**A table of films with (110) faces with their density of states near the Fermi level and mean nearest-neighbour distance**

The table below lists the density of states near the Fermi level and mean nearest-neighbour distance of 7 films with (110) faces, all calculated with PBE in GPAW.

| crystal | crystal structure | film | DOS within 0.2 eV of the Fermi level (states/eV per atom) | mean nearest-neighbour distance (Å) |
|---|---|---|---|---|
| Nb3V2(110) | – | 12 Å, V at the surface | 1.37 | 2.64 |
| ZrMoSi(110) | Fmmm | 8.8 Å | 0.94 | 2.60 |
| ZrHfC2(110) | P4/mmm | 7.0 Å | 0.20 | 2.28 |
| FeRu(110) | CsCl type | 10.5 Å | 1.44 | 2.53 |
| K(110) | bcc | 11.1 Å | 0.84 | 4.54 |
| Ta(110) | bcc | 18.8 Å | 1.36 | 2.83 |
| LiAgPdGe(110) | – | 9 Å, Pd at the surface | 0.33 | 2.62 |

In this table, the density of states near the Fermi level and the mean nearest-neighbour distance show no clear relation to each other. Of all the crystals in the table, FeRu(110) has the highest density of states near the Fermi level, 1.44 states/eV per atom, and ZrHfC2(110) the lowest, 0.20 states/eV per atom.